Summary of distance to the site's neighbours, change in volume per atom and density of states near the Fermi level for zirconium-doped crystals that contain selenium

Listed below are 6 zirconium-doped crystals that contain selenium together with their distance to the site's neighbours, change in volume per atom and density of states near the Fermi level. These values were obtained from PBE+D3(BJ) calculations in VASP.

| crystal | crystal structure | defect | mean distance to neighbours (Å) | change in volume (%) | DOS within 0.4 eV of the Fermi level (states/eV per atom) |
|---|---|---|---|---|---|
| HfPtTeSe3 | P3m1 | Zr-doped, cell of 24 atoms | 2.709 | −0.24 | 0.236 |
| PtSnSe4 | P-3m1 | Zr-doped, cell of 24 atoms | 2.689 | −0.20 | 0.264 |
| Hf2Te2SeS | P3m1 | Zr-doped, cell of 36 atoms | 2.870 | 0.02 | 0.230 |
| NbWSeS3 | P3m1 | Zr-doped, cell of 24 atoms | 2.574 | 1.80 | 0.367 |
| TiSnSe4 | P-3m1 | Zr-doped, cell of 24 atoms | 2.684 | 1.99 | 0.244 |
| HfTiSe4 | P-3m1 | Zr-doped, cell of 24 atoms | 2.667 | 2.27 | 0.210 |

At 2.870 Å, the distance to the site's neighbours of Zr-doped Hf2Te2SeS is the largest in this set. That of Zr-doped NbWSeS3, at 2.574 Å, is the smallest. The distance to the site's neighbours tends to decrease as the change in volume per atom increases. Crystals whose change in volume per atom is larger mostly show a smaller distance to the site's neighbours. One exception is Zr-doped Hf2Te2SeS, compared with Zr-doped HfPtTeSe3. Although the change in volume per atom of Zr-doped Hf2Te2SeS is larger (0.02 % against −0.24 %), its distance to the site's neighbours (2.870 Å) is larger than that of Zr-doped HfPtTeSe3 (2.709 Å). Separating the 3 crystals that contain hafnium from the rest gives mean distances to the site's neighbours of 2.749 Å and 2.649 Å, respectively.